For each of 15 crystals that contain cadmium, the table shows the elastic constant C33 and volume per atom. These figures were computed with SevenNet-l3i5, using SevenNet.

```
crystal     structure  C33 (GPa)  volume per atom (Å³)
Mg4CdO5        I4/mmm      243.7                  10.7
CdCu2SiO4       P-3m1      337.6                  12.2
AlInCdO4          R3m      276.7                  12.7
Ca2ZnCdO4      P4/mmm      213.0                  13.1
CdGeN2           P3m1      287.1                  14.0
CaZnCd2O4        P3m1      130.5                  16.1
InCd2N           R-3m       77.0                  19.7
Cd2AuPtGe2       R-3m       53.2                  21.9
CdPbSeS        P4/mmm      128.7                  25.6
MgCd2SeS2        P3m1       79.9                  26.4
Cd5Se4S           R3m       73.8                  29.2
CdHgTeS          P3m1       62.0                  31.5
Cd4Te2SeS        P3m1       66.0                  32.1
CdHg2PbSe4       P3m1       60.5                  32.8
MnCdTe2           R3m       60.8                  34.1
```

- Among these crystals, CdCu2SiO4 has the highest elastic constant C33 (337.6 GPa) and Cd2AuPtGe2 the lowest elastic constant C33 (53.2 GPa).
- Where the volume per atom is larger, the elastic constant C33 is mostly lower.
- Not every crystal fits. Cd4Te2SeS has the larger volume per atom (32.1 Å³, against 21.9 Å³ for Cd2AuPtGe2) but the higher elastic constant C33 (66.0 GPa, against 53.2 GPa).
- The 5 crystals that contain oxygen have a mean elastic constant C33 of 240.3 GPa. For the others, the mean is 94.9 GPa.